### Computed band gaps of crystals of space group Cmcm

Listed: 6 crystals of space group Cmcm, with their band gaps from optB88-vdW calculations in CP2K. The crystal structures were relaxed beforehand with PBE. No calculation is needed for the mean atomic mass, which follows from the formula.

```json
[
  {"crystal": "CaSi", "band gap (eV)": 0.0, "mean atomic mass (u)": 34.08},
  {"crystal": "CsAu2Br3", "band gap (eV)": 1.3, "mean atomic mass (u)": 127.76},
  {"crystal": "CsAu2I3", "band gap (eV)": 1.4, "mean atomic mass (u)": 151.26},
  {"crystal": "CsAu2Cl3", "band gap (eV)": 1.8, "mean atomic mass (u)": 105.53},
  {"crystal": "SrZrO3", "band gap (eV)": 3.6, "mean atomic mass (u)": 45.37},
  {"crystal": "SrHfO3", "band gap (eV)": 4.1, "mean atomic mass (u)": 62.82}
]
```

The band gap does not follow the mean atomic mass in any clear way. Down the group, the band gap has no steady direction: CsAu2Cl3 1.8 eV, CsAu2Br3 1.3 eV, CsAu2I3 1.4 eV.